Effective electron mass and mean nearest-neighbour distance, sheets that contain indium

For 9 sheets that contain indium, effective electron mass and mean nearest-neighbour distance as calculated with vdW-DF-C09 using SIESTA.

\begin{tabular}{lrr}
\hline
crystal & electron mass (mₑ) & mean nearest-neighbour distance (Å) \\
\hline
In2SbI & 0.675 & 2.99 \\
In2SbBr & 0.364 & 2.95 \\
In2SbCl & 0.282 & 2.89 \\
InS & 0.242 & 2.54 \\
In4SeS3 & 0.229 & 2.56 \\
In2SeS & 0.215 & 2.58 \\
In4Se3S & 0.199 & 2.63 \\
InSe & 0.186 & 2.67 \\
In2SbF & 0.046 & 2.50 \\
\hline
\end{tabular}

- The largest mean nearest-neighbour distance belongs to In2SbI at 2.99 Å, the smallest mean nearest-neighbour distance to In2SbF at 2.50 Å.
- Where effective electron mass is larger, mean nearest-neighbour distance is mostly larger as well.
- For InS the effective electron mass is larger than for InSe (0.242 mₑ, 0.186 mₑ), but the mean nearest-neighbour distance is smaller (2.54 Å, 2.67 Å).